**Crystals of space group P4/nmm and their mean nearest-neighbour distance and density**

For 10 crystals of space group P4/nmm, the mean nearest-neighbour distance and density were calculated with MACE-MPA-0, using MACE. The results are given in the following table. Values of the mean atomic mass were taken from the chemical formula and did not come from the calculations.

```
crystal    mean nearest-neighbour distance (Å)  mean atomic mass (u)  density (g/cm³)
TaAu                                    2.8211                   189           17.793
LaPt2SiGe                               2.6624                   126           10.905
YPt2Si2                                 2.5767                   107           10.195
Fe2As                                   2.4054                    62            7.960
Pb2SeS                                  3.0040                   131            7.576
TiVAs                                   2.5849                    58            6.241
LiCoAs                                  2.4675                    47            5.284
LiMnAs                                  2.5168                    46            5.077
ScTiN2                                  2.1297                    30            4.788
NaAlSi                                  2.7370                    26            2.117
```

The highest density in the table was found for TaAu (17.793 g/cm³), the lowest for NaAlSi (2.117 g/cm³). Crystals with a higher mean atomic mass generally also had a higher density.

A comparison of Pb2SeS and YPt2Si2 gave a contrary result: Pb2SeS had a higher mean atomic mass (131 u, against 107 u for YPt2Si2), but its density was lower (7.576 g/cm³, against 10.195 g/cm³). The lower density of Pb2SeS despite its heavier atoms followed from their larger volume per atom: 28.79 Å³ for Pb2SeS and 17.44 Å³ for YPt2Si2.